My calculations with LDA in FLEUR MaX-R8.1 gave the densities of states near the Fermi level of the 15 crystals of space group Fm-3m shown in the table. The crystal structures used here had already been relaxed with PBEsol. Unlike the other columns, the mean atomic mass comes from the formula and not from the calculations.

```
crystal,DOS within 0.2 eV of the Fermi level (states/eV per atom),mean atomic mass (u)
Mn3Ga,1.2,58.6
CuPt7,1.2,178.6
Sr2RuSnO6,0.5,49.1
HfNbCl6,0.6,60.5
V2SnPbO6,0.4,52.4
YSn3,0.7,111.3
Rb3CeF6,0.5,51.1
BaSrMo2O6,0.3,51.3
Sr2CuAsO6,0.5,41.0
Ga3Au,0.3,101.5
AlCo3,1.4,50.9
FeNi6Pt,1.2,75.4
Pt7Sb,1.1,185.9
Ba2TaRuO6,0.4,65.3
Cs2DyCuCl6,1.8,70.5
```

As far as this table shows, the mean atomic mass does not follow the density of states near the Fermi level in any obvious way.